Results for point defects in crystals that contain magnesium: change in volume per atom, substitution energy and maximum gap near the Fermi level

The following table gives calculated values of the change in volume per atom, substitution energy and maximum gap near the Fermi level for 14 point defects in crystals that contain magnesium. All calculations were carried out with PBEsol in the unnamed code.

| crystal | crystal structure | defect | change in volume (%) | substitution energy (eV) | max. gap near the Fermi level (eV) |
|---|---|---|---|---|---|
| Mg2Zn3Te5 | R3m | Cl-doped, cell of 40 atoms | -0.44 | 0.16 | 1.060 |
| MgGeP2 | I-42d | Be-doped, cell of 40 atoms | -2.20 | 0.65 | 1.314 |
| Mg2CdSeS2 | Cmc2_1 | Be-doped, cell of 36 atoms | -2.46 | 1.08 | 2.257 |
| MgHgS2 | Cm | Zn-doped, cell of 32 atoms | -0.98 | 1.24 | 0.990 |
| Mg2Si2AsP3 | C2 | Te-doped, cell of 32 atoms | 1.79 | 1.25 | 1.027 |
| MgCdSeS | Pmm2 | As-doped, cell of 32 atoms | 0.91 | 2.79 | 0.912 |
| MgO2 | Pa-3 | Li-doped, cell of 48 atoms | -0.07 | 3.13 | 3.801 |
| MgSiN2 | Pna2_1 | B-doped, cell of 32 atoms | -2.00 | 3.60 | 3.821 |
| MgZn5O6 | P3m1 | Ag-doped, cell of 36 atoms | 1.44 | 3.89 | 0.590 |
| MgWO4 | P2/c | In-doped, cell of 24 atoms | 2.94 | 4.00 | 3.190 |
| MgMoO4 | C2/m | In-doped, cell of 24 atoms | 3.32 | 4.47 | 3.407 |
| MgSiO3 | Pnma | S-doped, cell of 40 atoms | 4.39 | 6.15 | 4.140 |
| MgCN2 | R-3m | Ge-doped, cell of 64 atoms | 3.46 | 6.39 | 1.971 |
| Mg2ZnCdO4 | P4/mmm | P-doped, cell of 32 atoms | 4.66 | 6.62 | 0.261 |

Crystals with a higher substitution energy tended to have a larger change in volume per atom as well. One exception was B-doped MgSiN2: its substitution energy was higher than that of Te-doped Mg2Si2AsP3 (3.60 eV against 1.25 eV), yet its change in volume per atom, -2.00 %, was smaller than the 1.79 % of Te-doped Mg2Si2AsP3. Of all the crystals listed, P-doped Mg2ZnCdO4 had the highest substitution energy and Cl-doped Mg2Zn3Te5 the lowest.